**Crystals of space group Cm: calculated volume per atom and longitudinal speed of sound**

We used MACE 0.3.16 with MACE-MPA-0 to calculate the volume per atom and longitudinal speed of sound of 7 crystals of space group Cm, and the table summarizes what came out.

```
crystal	volume per atom (Å³)	longitudinal speed of sound (km/s)
GeB12C2	8.0	10.936
Ti5GeSnC5	11.8	7.126
VW2Si4Ge2	13.9	6.812
Co2NiPt5Si8	14.0	5.364
Ge7Sn	24.9	4.716
Ga5SbAs4	24.8	4.306
ZnHg3Se2S2	27.2	3.154
```

At one end of the range sits ZnHg3Se2S2, whose volume per atom is 27.2 Å³, and at the other end sits GeB12C2, with 8.0 Å³. There is a general tendency for the longitudinal speed of sound to be lower where the volume per atom is larger. Ge7Sn and Ga5SbAs4 go against this tendency: with a volume per atom of 24.9 Å³, Ge7Sn exceeds Ga5SbAs4 (24.8 Å³) in this respect, yet its longitudinal speed of sound, 4.716 km/s, is higher than that of Ga5SbAs4, 4.306 km/s. For the 4 crystals that contain germanium, the mean volume per atom comes to 14.7 Å³, and for the rest it comes to 22.0 Å³.